Using GPAW 26.7.0 with PBEsol, the effective hole mass and formation energy were calculated for 8 crystals of space group I2_12_12_1, and the table below gives the values.

\begin{tabular}{lrr}
\hline
crystal & hole mass (mₑ) & formation energy (eV/atom) \\
\hline
MgZnSiO4 & 3.036 & -2.4172 \\
ZrHfSiN4 & 0.988 & -1.4302 \\
ZrSiGeN4 & 0.938 & -0.8840 \\
NaInTeS & 0.444 & -0.6891 \\
AlCuTeS & 0.319 & -0.5050 \\
MgSiAsP & 0.280 & -0.3470 \\
BeGeAsP & 0.203 & -0.2159 \\
AlGaSbAs & 0.125 & -0.2328 \\
\hline
\end{tabular}

At one end of the range lies BeGeAsP, with a formation energy of −0.2159 eV/atom. At the other lies MgZnSiO4, with −2.4172 eV/atom. In most cases, a crystal with a higher formation energy has a smaller effective hole mass. BeGeAsP and AlGaSbAs run against this tendency: the formation energy of BeGeAsP is higher (−0.2159 eV/atom against −0.2328 eV/atom), yet its effective hole mass is larger (0.203 mₑ against 0.125 mₑ). Taken on their own, the 3 crystals that contain arsenic give a mean formation energy of −0.2652 eV/atom, against −1.1851 eV/atom for the rest.